For 10 crystals that contain rubidium, the density and volume per atom given here were computed at the PBE level using VASP 6.6.1. Unlike the other columns, the mean atomic mass is obtained from the formula rather than from the calculations.

```
crystal,structure,mean atomic mass (u),density (g/cm³),volume per atom (Å³)
RbPt3,Cu3Au type,167.68,14.50,19.2
RbPtH6,Pm-3m,35.82,6.91,8.6
RbGe5,P6/mmm,74.77,4.83,25.7
RbV2,cubic Laves,62.45,3.77,27.5
Rb2AgS2,I4/mmm,68.59,3.32,34.3
RbBr,P3_221,82.69,3.18,43.2
Rb4O,Pm-3m,71.57,2.53,46.9
RbYP,Pmmm,68.45,2.09,54.3
RbSr,P6/mmm,86.54,2.02,71.0
Rb16H,Pm,80.50,1.63,82.2
```

The volumes per atom and densities broadly run against each other: where the volume per atom is larger, the density is mostly lower. The trend does not hold for RbPt3 and RbPtH6. Although the volume per atom of RbPt3 is larger (19.2 Å³ compared with 8.6 Å³), its density of 14.50 g/cm³ is higher than the 6.91 g/cm³ of RbPtH6. Although RbPt3 has the larger volume per atom, it is the denser of the two because its atoms are heavier on average, with a mean atomic mass of 167.68 u against 35.82 u for RbPtH6. Density is the mean atomic mass divided by the volume per atom, so the heavier atoms account for the difference. The density is highest for RbPt3 and lowest for Rb16H, with values of 14.50 g/cm³ and 1.63 g/cm³ respectively.